**Density, volume per atom and maximum zone-centre phonon frequency without LO shift across crystals that contain zirconium**

This brief covers 12 crystals that contain zirconium. For each, it gives density, volume per atom and maximum zone-centre phonon frequency without LO shift. The values come from PET-OMat-S calculations run in UPET.

| crystal | structure | density (g/cm³) | volume per atom (Å³) | max. phonon at Γ, no LO shift (cm⁻¹) |
|---|---|---|---|---|
| Zr2TaMoB8 | Pmmm | 7.9 | 9.615 | 773 |
| Zr3Sn3N8 | R-3m | 6.4 | 13.798 | 749 |
| ZrVMoN3 | Imm2 | 7.2 | 10.718 | 789 |
| Zr2CrSi6 | C222 | 4.9 | 15.085 | 406 |
| ZrIn | CsCl type | 7.6 | 22.471 | 164 |
| Zr2Rh | I4/mcm | 7.8 | 20.121 | 206 |
| ZrHfNb3N5 | Imm2 | 9.0 | 11.394 | 565 |
| ZrMnCu2 | P4mm | 7.4 | 15.242 | 234 |
| Zr2TiWSi4 | Pmm2 | 6.6 | 16.645 | 394 |
| Zr2Pb3Te7 | I4/mmm | 6.8 | 34.794 | 223 |
| SrZrPd2P2 | R3m | 5.9 | 21.305 | 247 |
| ZrSi | Cmmm | 5.4 | 18.195 | 339 |

The trend is negative. A higher maximum zone-centre phonon frequency without LO shift usually comes with a smaller volume per atom. The trend fails for ZrSi and ZrMnCu2. By maximum zone-centre phonon frequency without LO shift, ZrSi is ahead: 339 cm⁻¹ against 234 cm⁻¹. By volume per atom, the result is larger for ZrSi: 18.195 Å³ against 15.242 Å³. Of the crystals listed, 3 contain nitrogen. On average, their volume per atom is 11.970 Å³. For the others it is 19.275 Å³.